# Point defects in crystals that contain phosphorus: outward shift of the neighbours, maximum shift of a host atom and defect formation energy

Listed here are 11 point defects in crystals that contain phosphorus with their outward shift of the neighbours, maximum shift of a host atom and defect formation energy, as calculated with SevenNet-0 in SevenNet 0.13.0.

```
crystal      crystal structure                                                                                         defect  mean outward shift of neighbours (Å)  max. shift of a host atom (Å)  defect formation energy (eV)
Ga2SbP                   P-4m2                                                             Sb-on-P antisite, cell of 32 atoms                                  0.22                          0.225                         0.613
Al5SbAs3P                  R3m                                              Sb-on-As antisite (site 2 of 3), cell of 70 atoms                                  0.15                          0.156                         0.747
Al2Ga2As3P                  Pm                                              Al-on-As antisite (site 1 of 3), cell of 32 atoms                                  0.07                          0.141                         1.728
Li2Fe2AsP                 P4mm                                                            Fe-on-As antisite, cell of 24 atoms                                 −0.06                          0.133                         3.060
Rb6AsP                   P-6m2                                      Rb vacancy (next to 3 As, 1 P and 7 Rb), cell of 23 atoms                                 −0.18                          0.671                         0.220
Ga2BP3                      Cc                                               B-on-Ga antisite (site 1 of 2), cell of 36 atoms                                 −0.29                          0.300                         0.772
GaAlP2                     R3m                                                                   Ga vacancy, cell of 27 atoms                                 −0.30                          0.314                         2.960
Al3AsP2                   P3m1                                                      P vacancy (site 1 of 2), cell of 23 atoms                                 −0.31                          0.807                         3.779
GaInP2                  Pmn2_1  P vacancy (next to 1 Ga and 3 In), −2.25% biaxial strain in the (001) plane, cell of 31 atoms                                 −0.40                          0.476                         1.407
Al2AsP                     R3m                         As vacancy, +1.2% biaxial strain in the (0001) plane, cell of 51 atoms                                 −0.41                          0.491                         3.426
Al2In4Sb3P3               P3m1                                           Sb vacancy (next to 3 Al and 1 In), cell of 35 atoms                                 −0.55                          0.591                         2.338
```

I find the largest outward shift of the neighbours for the Sb-on-P antisite in Ga2SbP and the smallest for the Sb vacancy in Al2In4Sb3P3, at 0.22 Å and −0.55 Å respectively. A larger maximum shift of a host atom mostly goes with a smaller outward shift of the neighbours in this table. Compare the Sb-on-P antisite in Ga2SbP and the Fe-on-As antisite in Li2Fe2AsP. Although the maximum shift of a host atom of the Sb-on-P antisite in Ga2SbP (0.225 Å) is larger than that of the Fe-on-As antisite in Li2Fe2AsP (0.133 Å), the outward shift of the neighbours of the Sb-on-P antisite in Ga2SbP (0.22 Å) is larger than that of the Fe-on-As antisite in Li2Fe2AsP (−0.06 Å). Another case that does not fit is the Rb vacancy in Rb6AsP compared with the P vacancy in GaInP2. With 0.671 Å against 0.476 Å, the Rb vacancy in Rb6AsP has the larger maximum shift of a host atom, and still its outward shift of the neighbours of −0.18 Å is larger than the −0.40 Å I obtain for the P vacancy in GaInP2.